## Calculated formation energy, density and mean nearest-neighbour distance of crystals of space group P4mm

Below are the formation energy, density and mean nearest-neighbour distance of 18 crystals of space group P4mm. They come from rVV10 calculations in VASP 6.6.1. The mean atomic mass is not a calculated result. It follows from the formula.

| crystal | formation energy (eV/atom) | density (g/cm³) | mean atomic mass (u) | mean nearest-neighbour distance (Å) |
|---|---|---|---|---|
| Ca2In2SbAs | −0.5494 | 4.6 | 84 | 2.899 |
| CdSnSe2 | −0.2473 | 5.6 | 97 | 2.806 |
| Cd2TeSe | −0.3494 | 6.3 | 108 | 2.805 |
| Cd4TeSeS2 | −0.4568 | 5.9 | 90 | 2.682 |
| CdSnS2 | −0.3861 | 4.8 | 74 | 2.673 |
| BaSnO2 | −2.0739 | 6.2 | 72 | 2.380 |
| CdPbO2 | −1.0368 | 7.8 | 88 | 2.319 |
| SnPbO2 | −1.3777 | 7.6 | 89 | 2.284 |
| CdSn3O4 | −1.2785 | 5.9 | 67 | 2.255 |
| MgCd3Sn2O6 | −1.2444 | 5.7 | 58 | 2.228 |
| GeSnO2 | −1.3438 | 5.5 | 56 | 2.164 |
| ZnPbO2 | −1.1977 | 7.6 | 76 | 2.143 |
| HfCdCu2O4 | −1.3595 | 7.8 | 60 | 2.120 |
| MgCd3Cu2O6 | −0.9858 | 5.7 | 49 | 2.117 |
| ZnSnO2 | −1.2793 | 5.2 | 54 | 2.096 |
| CdCu2SnO4 | −0.8079 | 6.0 | 53 | 2.052 |
| ZnFeO2 | −1.0245 | 5.8 | 38 | 1.996 |
| ZnCuO2 | −0.8770 | 5.4 | 40 | 1.990 |

For mean nearest-neighbour distance, Ca2In2SbAs stands at the top with 2.899 Å. ZnCuO2 stands at the bottom with 1.990 Å. Crystals with a larger mean nearest-neighbour distance tend to have a higher mean atomic mass. Compare Ca2In2SbAs with Cd4TeSeS2. The mean nearest-neighbour distance of Ca2In2SbAs is larger, at 2.899 Å against 2.682 Å. But its mean atomic mass is lower, at 84 u against 90 u.